**Computed distance to the site's neighbours and change in volume per atom of point defects in crystals that contain sulfur**

The distance to the site's neighbours and change in volume per atom of 20 point defects in crystals that contain sulfur were calculated with r2SCAN+D3(BJ) in the unnamed code and are gathered in the table that follows.

| crystal | crystal structure | defect | mean distance to neighbours (Å) | change in volume (%) |
|---|---|---|---|---|
| HfSn3S8 | Cm | Bi-doped, cell of 24 atoms | 2.693 | 1.54 |
| Bi2S2O | P4/nmm | 5% Sb | 2.164 | −0.30 |
| Ga4Te3S | Cm | Si-doped, cell of 32 atoms | 2.529 | −0.37 |
| WS2 | P6_3/mmc | Sn-doped, cell of 24 atoms | 2.509 | 3.43 |
| PtSnSeS3 | P3m1 | As-doped, −0.8% biaxial strain in the (0001) plane, cell of 24 atoms | 2.693 | 0.71 |
| Bi3Te2S | P-3m1 | Sn-doped, cell of 36 atoms | 3.122 | −0.57 |
| HfS3 | P2_1/m | Zr-doped, cell of 48 atoms | 2.635 | 0.21 |
| SiS2 | Ibam | Al-doped, cell of 48 atoms | 2.244 | −0.01 |
| TiS2 | Fd-3m | 3.12% Se | 2.544 | 0.29 |
| NbWSe2S2 | P3m1 | P-doped, cell of 24 atoms | 2.440 | −0.55 |
| TaS2 | P6_3/mmc | P-doped, cell of 24 atoms | 2.453 | −0.85 |
| LaGaS2O | Pbcm | As-doped, cell of 40 atoms | 2.321 | 4.19 |
| TiS3 | P2_1/m | P-doped, cell of 32 atoms | 2.576 | −0.31 |
| HgS | zinc blende | Ag-doped, cell of 54 atoms | 2.497 | −0.60 |
| CdCu2SiS4 | Pmn2_1 | Ag-doped, cell of 32 atoms | 2.519 | −0.40 |
| SnS2 | R-3m | Sc-doped, cell of 36 atoms | 2.570 | −1.51 |
| GaS | R-3m | Bi-doped, cell of 52 atoms | 2.627 | 1.83 |
| CuBS2 | I-42d | Cd-doped, cell of 40 atoms | 2.450 | 1.86 |
| MoSeS | P-6m2 | P-doped, cell of 24 atoms | 2.377 | −1.26 |
| ZrSn2SeS5 | P3m1 | Bi-doped, cell of 36 atoms | 3.022 | 0.99 |

Within this table there is no discernible connection between the distance to the site's neighbours and the change in volume per atom. Of the crystals in the table, As-doped LaGaS2O has the largest change in volume per atom, at 4.19 %, and Sc-doped SnS2 has the smallest, at −1.51 %.